For 14 point defects in crystals that contain tin, the change in volume per atom and distance to the site's neighbours were calculated with r2SCAN, using the unnamed code. The results are given in the following table.

| crystal | crystal structure | defect | change in volume (%) | mean distance to neighbours (Å) |
|---|---|---|---|---|
| SnS2 | Fd-3m | 25% Au | -2.445 | 2.506 |
| MnSnO3 | R-3 | Cr-doped, cell of 40 atoms | -2.369 | 2.004 |
| SiSn5 | P-3m1 | P-doped, cell of 36 atoms | -1.291 | 2.558 |
| GeSn3O8 | C2/m | V-doped, cell of 48 atoms | -1.250 | 1.950 |
| SnPb3O6 | R-3 | 8.33% In | -0.920 | 2.184 |
| Cu2ZnSnSe4 | I-42m | 25% Ge | -0.653 | 2.469 |
| Si3Ge3Sn2 | P3m1 | 25% In | -0.384 | 2.605 |
| Si3SnC4 | P3m1 | N-doped, −1.5% biaxial strain in the (0001) plane, cell of 32 atoms | -0.260 | 1.944 |
| SiGe3Sn2 | P3m1 | 5.56% In | -0.143 | 2.592 |
| Sn2PbSe2S | P3m1 | Bi-doped, cell of 24 atoms | -0.065 | 2.949 |
| MnCo2Sn | Heusler | Bi-doped, cell of 32 atoms | 0.958 | 2.608 |
| Si2GeSn2 | Imm2 | 12.5% As | 1.247 | 2.536 |
| Ge7Sn | R3m | Sb-doped, cell of 32 atoms | 2.353 | 2.668 |
| Si4GeSn3 | P-43m | Bi-doped, cell of 32 atoms | 2.663 | 2.747 |

Of all entries, Bi-doped Sn2PbSe2S has the largest distance to the site's neighbours (2.949 Å) and N-doped Si3SnC4 the smallest (1.944 Å). The data show that a larger change in volume per atom is usually found alongside a larger distance to the site's neighbours.

Compared with N-doped Si3SnC4, SnS2 with 25% Au has a larger distance to the site's neighbours, 2.506 Å against 1.944 Å. Its change in volume per atom, however, is smaller: -2.445 % against -0.260 %. P-doped SiSn5 and Cu2ZnSnSe4 with 25% Ge form a further pair that does not follow the tendency. For P-doped SiSn5 the distance to the site's neighbours is 2.558 Å and for Cu2ZnSnSe4 with 25% Ge it is 2.469 Å, so the distance to the site's neighbours of P-doped SiSn5 is larger. The change in volume per atom of P-doped SiSn5, -1.291 %, is still smaller than that of Cu2ZnSnSe4 with 25% Ge, -0.653 %. The 3 crystals that contain oxygen have a mean distance to the site's neighbours of 2.046 Å. The others have a mean of 2.562 Å.